## Calculated effective hole mass and band gap of crystals of four elements

Set: 9 crystals of four elements. Quantities: effective hole mass and band gap. Source: mBJ calculations in VASP 6.6.1. Geometry relaxation was done separately, using r2SCAN.

```
crystal              hole mass (mₑ)  band gap (eV)
CdSnAsP (Cc)                   0.17            0.7
MgPb4Se2S3 (Cm)                0.28            1.3
Zn2HgSe2S (Imm2)               0.41            1.6
Ga3InHg2Se8 (C2)               0.42            1.8
CaHgSO (P6_3mc)                0.77            2.1
La2Lu2N3F3 (Pm)                1.32            2.6
Ba3TiSn2O9 (P4/mmm)            2.07            2.5
LuHfAlO5 (Amm2)                2.87            5.3
LuYSi2O7 (C2/m)                4.06            6.9
```

The band gap spans from 0.7 eV for CdSnAsP to 6.9 eV for LuYSi2O7. In most cases, where the effective hole mass is larger, the band gap is larger. Ba3TiSn2O9 goes against this. Its effective hole mass is larger than that of La2Lu2N3F3 (2.07 mₑ against 1.32 mₑ). Yet its band gap is smaller (2.5 eV against 2.6 eV).